Computed surface energy, electron affinity, mean nearest-neighbour distance and band gap for a set of films that contain nitrogen

Using VASP at the PBE level, we have calculated the surface energy, electron affinity, mean nearest-neighbour distance and band gap of 10 films that contain nitrogen. The results are collected in the table below.

```
crystal         crystal structure    film  surface energy (J/m²)  electron affinity (eV)  mean nearest-neighbour distance (Å)  band gap (eV)
AlN(110)              zinc blende   6.2 Å                   2.21                     3.3                                 1.83           2.45
GaAlN2(100)                Pca2_1  11.0 Å                   1.84                     3.6                                 1.86           2.05
Ga2InN3(100)               Cmc2_1   5.0 Å                   1.56                     4.8                                 1.92           1.08
MgAl2N2(11-20)               R-3m   9.1 Å                   1.78                     3.2                                 1.94           0.83
Y2ScInN4(010)                  Cm   8.4 Å                   2.01                     2.6                                 2.20           0.80
ScAlN2(10-10)                R-3m   5.3 Å                   2.76                     3.8                                 1.91           0.75
Nb3N5(001)                   Cmcm   5.2 Å                   1.48                     4.9                                 1.94           0.50
Sc3InN4(010)               P2_1/m   4.9 Å                   2.45                     3.2                                 2.10           0.46
LuN(001)                rock salt   9.5 Å                   1.15                     3.0                                 2.29           0.31
Sc3AlN4(11-20)               R-3m   7.8 Å                   2.62                     3.1                                 2.08           0.27
```

- A larger band gap is, for the most part, accompanied by a smaller mean nearest-neighbour distance.
- MgAl2N2(11-20) and ScAlN2(10-10) run counter to this tendency. The band gap of MgAl2N2(11-20) (0.83 eV) exceeds that of ScAlN2(10-10) (0.75 eV), whereas the mean nearest-neighbour distance of MgAl2N2(11-20) (1.94 Å) is larger than that of ScAlN2(10-10) (1.91 Å).
- The band gap is largest for AlN(110), at 2.45 eV, and smallest for Sc3AlN4(11-20), at 0.27 eV.
- The mean band gap is 1.27 eV for the 5 crystals that contain aluminium and 0.63 eV for all others.